Computed values for crystals that contain silver: formation energy, mean nearest-neighbour distance and density of states near the Fermi level

The table lists the formation energy, mean nearest-neighbour distance and density of states near the Fermi level of 6 crystals that contain silver, calculated with r2SCAN in VASP. Of the listed quantities, the mean atomic mass is the one that does not depend on the calculations, since the formula determines it.

| crystal | structure | formation energy (eV/atom) | mean atomic mass (u) | mean nearest-neighbour distance (Å) | DOS within 0.2 eV of the Fermi level (states/eV per atom) |
|---|---|---|---|---|---|
| La2InAgSb4 | P-4m2 | −0.7628 | 123 | 3.15 | 0.36 |
| Li2AgSn | F-43m | −0.3770 | 60 | 2.83 | 0.26 |
| Zr5HfAgAu2 | Fmm2 | −0.3525 | 126 | 2.96 | 0.48 |
| GaAgTe2 | I4/mcm | −0.1213 | 108 | 2.81 | 0.12 |
| Ag2Pt3 | C2/m | 0.0227 | 160 | 2.78 | 0.74 |
| ZnAgN | half-Heusler | 0.7231 | 62 | 2.35 | 0.16 |

No crystal in the table has a mean nearest-neighbour distance above that of La2InAgSb4, which is 3.15 Å, and none has one below that of ZnAgN, which is 2.35 Å. There is a general trend in the table. When the mean nearest-neighbour distance is larger, the formation energy is in most cases lower. The trend does not hold for Zr5HfAgAu2 and Li2AgSn. Although Zr5HfAgAu2 has the larger mean nearest-neighbour distance, 2.96 Å compared with 2.83 Å, its formation energy of −0.3525 eV/atom is higher than that of Li2AgSn, −0.3770 eV/atom.